**Crystals of space group R3m, elastic constant C12, elastic constant C13 and Young's modulus**

This entry collects elastic constant C12, elastic constant C13 and Young's modulus of 11 crystals of space group R3m. We calculated everything with PET-OMat-S, using UPET 0.3.1. Calculations of this kind don't show whether all of these crystals can be made, and some exist only on paper.

```
crystal,C12 (GPa),C13 (GPa),Young's modulus (GPa)
K4MgAsP,8.7,6.9,20.62
In4AuSb5,31.8,29.8,25.79
Mg2TeSe,30.5,26.4,35.48
ZnCd7Te4S4,31.3,28.8,37.54
MgZn3CdSe5,37.2,31.0,55.61
Mn2NiAuBi2,60.8,58.5,63.10
Al4InSb5,28.6,23.2,63.24
Al2Ga2InAs5,36.3,29.5,87.20
TiNi2Cu,110.8,101.4,110.62
TiTaSiC,120.1,134.1,115.63
YSc2Al2N5,127.1,85.5,296.21
```

There is a general tendency for a higher elastic constant C13 to come with a higher elastic constant C12. In4AuSb5 and Al2Ga2InAs5 don't fit this. The elastic constant C13 of In4AuSb5 is higher (29.8 GPa vs. 29.5 GPa), but its elastic constant C12 of 31.8 GPa is lower than the 36.3 GPa of Al2Ga2InAs5. Of all crystals in the table, TiTaSiC has the highest elastic constant C13 (134.1 GPa) and K4MgAsP the lowest elastic constant C13 (6.9 GPa).